## Table: band gap and volume per atom of crystals of space group Cm

This table gives calculated values of the band gap and volume per atom for 12 crystals of space group Cm. All calculations were carried out with LDA in GPAW 26.7.0.

| crystal | band gap (eV) | volume per atom (Å³) |
|---|---|---|
| Si5Ge3Sn4 | 0.0 | 26.621 |
| GaIn4As5 | 0.0 | 26.301 |
| Si2GeSn | 0.0 | 23.429 |
| Ga4Se3S | 0.9 | 22.788 |
| Ga2SeS | 1.1 | 22.117 |
| Al6As5P | 1.3 | 21.976 |
| Si2Ge3 | 0.4 | 21.194 |
| Al4AsP3 | 1.3 | 20.634 |
| Al3GaAsP3 | 1.4 | 20.632 |
| AlBP2 | 1.1 | 15.276 |
| TaWMoAsP2 | 0.0 | 14.907 |
| Pt5Mo | 0.0 | 14.711 |

In this table there is no clear relation between the volume per atom and the band gap. The largest volume per atom here is that of Si5Ge3Sn4, 26.621 Å³, and the smallest is found for Pt5Mo, 14.711 Å³. For the 3 crystals that contain germanium, the mean volume per atom comes to 23.748 Å³. For all other crystals it is 19.927 Å³.